# Crystals of space group Cmmm: density and volume per atom

We calculate the density and volume per atom of 11 crystals of space group Cmmm with PBE, using the unnamed plane-wave code, and collect the results below. The calculations do not produce the mean atomic mass. The formula determines it.

```
crystal    density (g/cm³)  volume per atom (Å³)  mean atomic mass (u)
Lu                     9.4                 30.77                   175
TeSe3                  6.0                 25.09                    91
SbP5                   4.0                 19.10                    46
Sn3C5                  4.0                 21.60                    52
Al3Cu                  4.0                 15.12                    36
Be2Se                  4.0                 13.54                    32
B3C2                   2.3                  8.01                    11
Zn2In2Cl5              2.0                 49.12                    60
Mg5Se                  2.0                 28.31                    33
Na3Cl2                 1.8                 25.26                    28
Be                     1.5                  9.79                     9
```

Zn2In2Cl5 tops the table in volume per atom with 49.12 Å³. B3C2 sits at the bottom with 8.01 Å³. In general, where the volume per atom is larger, the mean atomic mass is higher too. Compare Mg5Se and Sn3C5. The volume per atom of Mg5Se is larger, 28.31 Å³ against 21.60 Å³, yet its mean atomic mass of 33 u is lower than the 52 u of Sn3C5.